**Mean nearest-neighbour distance and surface energy across films with (100) faces**

Below are 9 films with (100) faces. For each, mean nearest-neighbour distance and surface energy were computed with MACE-MPA-0 in MACE.

```
crystal        crystal structure    film  mean nearest-neighbour distance (Å)  surface energy (J/m²)
W4Mo(100)                   C2/m  12.9 Å                                2.670                    3.6
Ir6Ru(100)                  C2/m   8.5 Å                                2.616                    3.1
ZrCo2Si2(100)             I4/mmm   5.6 Å                                2.340                    2.4
LaOs2Si2(100)             I4/mmm   6.3 Å                                2.536                    1.9
IrWO4(100)                  Cmmm   6.6 Å                                1.974                    1.1
SiO2(100)                 rutile  10.5 Å                                1.756                    1.0
VO2(100)                P4_2/mnm   4.6 Å                                1.843                    0.8
HfVO4(100)                  Cmmm   6.5 Å                                1.910                    0.3
Ag3PSe4(100)              Pmn2_1  15.7 Å                                2.389                    0.2
```

Sort the rows by surface energy, and the mean nearest-neighbour distance mostly rises along with it. Exceptions exist. Take SiO2(100): its surface energy, 1.0 J/m², is higher than that of Ag3PSe4(100), 0.2 J/m². Yet its mean nearest-neighbour distance, 1.756 Å, is smaller than that of Ag3PSe4(100), 2.389 Å. No crystal in the table exceeds W4Mo(100) in surface energy, at 3.6 J/m². None falls below Ag3PSe4(100), at 0.2 J/m².